# Mean nearest-neighbour distance and formation energy of crystals of three elements from calculation

The table lists 16 crystals of three elements with their mean nearest-neighbour distance and formation energy, calculated with MACE-MPA-0 in MACE 0.3.16. Unlike the other columns, the mean atomic mass comes directly from the formula, not from the calculations.

| crystal | structure | mean nearest-neighbour distance (Å) | formation energy (eV/atom) | mean atomic mass (u) |
|---|---|---|---|---|
| Al5InSb6 | P31m | 2.6961 | -0.1566 | 81.69 |
| Na2WSe4 | P-62m | 2.6738 | -0.5215 | 77.96 |
| Cr6GaPb | Pm-3 | 2.2077 | 0.3080 | 73.61 |
| Sc3PbB | Pm-3m | 2.5375 | -0.4804 | 70.58 |
| CsGaCl3 | cubic perovskite | 2.8317 | -1.4809 | 61.80 |
| CsAlO2 | Fd-3m | 2.1861 | -2.6513 | 47.97 |
| SrCaMg4 | P6_3mc | 3.3296 | -0.1076 | 37.49 |
| ZrTiO4 | P4/mmm | 2.1490 | -3.1488 | 33.85 |
| Na4TeO5 | P-1 | 2.1169 | -1.6646 | 29.96 |
| Mg10AlAs | Amm2 | 3.0590 | -0.0161 | 28.75 |
| CaTiO3 | Pnma | 2.0506 | -3.2976 | 27.19 |
| Si6SnC7 | R3m | 1.9100 | -0.0654 | 26.52 |
| Si5GeC4 | R3m | 1.9511 | -0.0545 | 26.11 |
| MgSO | R3 | 1.8583 | -1.5001 | 24.12 |
| Al5CuO8 | Pmna | 1.8633 | -2.7435 | 23.32 |
| SiP2O7 | P2_1/c | 1.5536 | -2.3973 | 20.20 |

SrCaMg4 has the largest mean nearest-neighbour distance in the table, 3.3296 Å, and SiP2O7 the smallest, 1.5536 Å. A larger mean nearest-neighbour distance tends to go with a higher mean atomic mass in this table. The tendency does not hold for Mg10AlAs and Cr6GaPb. Although Mg10AlAs has the larger mean nearest-neighbour distance, 3.0590 Å compared with 2.2077 Å, its mean atomic mass of 28.75 u is lower than the 73.61 u of Cr6GaPb. A second case of this kind involves SrCaMg4 and Na2WSe4. Here SrCaMg4 has the larger mean nearest-neighbour distance (3.3296 Å versus 2.6738 Å), and still the mean atomic mass of SrCaMg4, 37.49 u, is lower than that of Na2WSe4, 77.96 u. With mean nearest-neighbour distances of 2.2077 Å and 2.1861 Å, Cr6GaPb and CsAlO2 are almost equal in this respect. Their mean atomic masses, 73.61 u and 47.97 u, are not.